Computed density, lattice parameter a and lattice parameter b in crystals of space group Ibam

The table below lists the density, lattice parameter a and lattice parameter b of 7 crystals of space group Ibam, which I calculated with vdW-DF-cx in SIESTA 5.4.2.

| crystal | density (g/cm³) | a (Å) | b (Å) |
|---|---|---|---|
| SiSe2 | 3.682 | 6.01 | 9.41 |
| Ba2Cl2O | 4.238 | 7.13 | 12.39 |
| GeSe2 | 4.383 | 6.09 | 9.23 |
| SnSe2 | 4.745 | 6.10 | 9.45 |
| Ba2Br2O | 4.860 | 7.14 | 13.12 |
| Ba2I2O | 5.165 | 7.40 | 13.97 |
| GeSe | 5.166 | 8.70 | 11.58 |

If I compare two crystals from the table, the one with the higher density more often than not has the larger lattice parameter a. I would point to GeSe2 and Ba2Cl2O as a case that goes against this. Although GeSe2 has the higher density (4.383 g/cm³, compared with 4.238 g/cm³), its lattice parameter a (6.09 Å) is smaller than that of Ba2Cl2O (7.13 Å). Down the group, the density goes up without a break: SiSe2 3.682 g/cm³, GeSe2 4.383 g/cm³, SnSe2 4.745 g/cm³.